Computed values of the elastic constant C13, elastic constant C12 and density are given for 17 crystals of space group I-42d. We used MACE-MPA-0 within MACE.

```
crystal  C13 (GPa)  C12 (GPa)  density (g/cm³)
BeCuO2       126.6     155.03            4.830
CdGeN2       120.6     119.86            6.547
MgGeN2       123.7     106.43            4.266
GaAgO2        77.5     102.47            6.117
CdGeP2        55.1      62.89            4.419
CuSnP2        51.6      52.64            4.641
CdGeAs2       44.5      51.13            5.279
CuSnAs2       51.4      51.04            5.554
MgSnAs2       45.8      47.59            4.274
CdSnAs2       40.7      43.70            5.384
ZnSnSb2       39.2      37.30            5.515
LiGaS2        39.3      28.36            2.839
GeSe2         16.2       2.70            4.431
ZnCl2          7.3       0.86            2.539
CoCl2          6.7       0.72            2.506
GeS2          20.1       0.37            2.987
GeO2          20.6      -9.22            3.387
```

- At 126.6 GPa, BeCuO2 shows the highest elastic constant C13 of the set. CoCl2 shows the lowest, with 6.7 GPa.
- In most cases, the crystals with a higher elastic constant C13 also have a higher elastic constant C12.
- Compare GeO2 with ZnCl2. The elastic constant C13 is higher for GeO2 (20.6 GPa against 7.3 GPa). The elastic constant C12 is lower for GeO2 (-9.22 GPa against 0.86 GPa).